## Crystals that contain selenium compared by densities of states near the Fermi level

The table below lists the densities of states near the Fermi level of 13 crystals that contain selenium, as calculated with revTPSS in VASP. The crystal structures had been relaxed beforehand with another method, rev-vdW-DF2. The mean atomic mass is not a result of the calculations. It follows directly from the chemical formula.

| crystal | structure | DOS within 0.2 eV of the Fermi level (states/eV per atom) | mean atomic mass (u) |
|---|---|---|---|
| MoSeO6 | Amm2 | 0.240 | 33.86 |
| ReSnSe4 | P2/m | 0.535 | 103.47 |
| Ga2Ge2Se5 | P-3m1 | 0.162 | 75.51 |
| GeSe | zinc blende | 0.158 | 75.80 |
| TaWTe2Se2 | P-6m2 | 0.560 | 129.66 |
| MoSnSe4 | P2/m | 0.541 | 88.42 |
| ZrPdSe4 | P2/m | 0.270 | 85.59 |
| NbReSe2S2 | P-6m2 | 0.669 | 83.53 |
| ReMoSe2S2 | P-6m2 | 0.397 | 84.04 |
| VWSe2S2 | P3m1 | 0.237 | 76.14 |
| GeSe | NiAs type | 0.143 | 75.80 |
| ReWSe2S2 | P-6m2 | 0.386 | 98.69 |
| TiW2Se3S3 | P3m1 | 0.346 | 83.18 |

On the whole, the mean atomic mass is higher where the density of states near the Fermi level is higher, though the tendency is not without exceptions. An exception is NbReSe2S2: its density of states near the Fermi level is higher than that of ReWSe2S2 (0.669 states/eV per atom against 0.386 states/eV per atom), yet its mean atomic mass is lower (83.53 u against 98.69 u). MoSeO6 and GeSe (zinc blende) also run against the tendency. Although the density of states near the Fermi level of MoSeO6 is higher (0.240 states/eV per atom, compared with 0.158 states/eV per atom for GeSe (zinc blende)), its mean atomic mass is lower, at 33.86 u as opposed to 75.80 u.